## Elastic constant C44, minimum direct gap and Young's modulus of crystals that contain selenium

The table below lists the elastic constant C44, minimum direct gap and Young's modulus of 11 crystals that contain selenium, as calculated with r2SCAN in the unnamed plane-wave code.

```
crystal     structure  C44 (GPa)  minimum direct gap (eV)  Young's modulus (GPa)
ZnAlSbSe          R3m       27.2                    0.592                  77.03
GeSe              R3m       28.8                    0.658                  53.37
PbSe        rock salt       18.3                    0.665                  74.38
ZrHfSe4         I-4m2       21.8                    0.700                  75.77
BeCd5Se3S3       P3m1       14.6                    1.103                  45.66
ZnCu2SiSe4        I-4       43.3                    1.122                  83.12
Al3CuP2Se2      P-4m2       49.6                    1.214                 101.59
AlGaAg2Se4        I-4       21.0                    1.300                  47.45
Li2HgSiSe4      I-42m       18.0                    1.748                  42.97
ZnSe              R3m       25.1                    1.901                  77.30
Mg6Se5S            R3       16.5                    3.424                  48.03
```

As the elastic constant C44 increases, the Young's modulus mostly increases too. GeSe and ZrHfSe4 form an exception: with elastic constant C44 values of 28.8 GPa and 21.8 GPa, the Young's modulus of GeSe (53.37 GPa) is lower than that of ZrHfSe4 (75.77 GPa).

For the 3 crystals that contain zinc, the Young's modulus averages 79.15 GPa, against 61.15 GPa for the other crystals. The Young's modulus is highest for Al3CuP2Se2, at 101.59 GPa, and lowest for Li2HgSiSe4, at 42.97 GPa. Although the elastic constant C44 is almost equal for PbSe (18.3 GPa) and Li2HgSiSe4 (18.0 GPa), the Young's modulus differs markedly, at 74.38 GPa against 42.97 GPa.